Table of crystals that contain cobalt with their computed density and mean nearest-neighbour distance

Let's start with the table. It holds the density and mean nearest-neighbour distance of 13 crystals that contain cobalt, all computed with r2SCAN in VASP 6.6.1.

```
crystal              density (g/cm³)  mean nearest-neighbour distance (Å)
CoCuAuSn (Pmmm)                12.27                               2.6724
Al6CoPtRh4 (P4/mmm)             8.72                               2.5585
TiNbCo4 (F-43m)                 8.25                               2.5107
Ti2Al3Co (P4mm)                 4.49                               2.6020
Al4CoNi (I422)                  4.56                               2.4379
Al2CoNi (P2_1)                  6.00                               2.3752
Hf2CoNi3Si4 (Cm)                8.83                               2.3577
Zr4Co7Ge6 (Im-3m)               8.41                               2.4996
GaCo (CsCl type)                9.30                               2.4623
Co4RuSi10 (C2/m)                5.30                               2.2865
TaAlCo (Cmmm)                  10.51                               2.6567
Al4CoPt (I422)                  6.69                               2.5237
CoPt3Si4 (P2_1/m)              11.10                               2.3573
```

The mean nearest-neighbour distance spans from 2.2865 Å for Co4RuSi10 up to 2.6724 Å for CoCuAuSn. If you look for a relation between the density and the mean nearest-neighbour distance here, you won't find a clear one.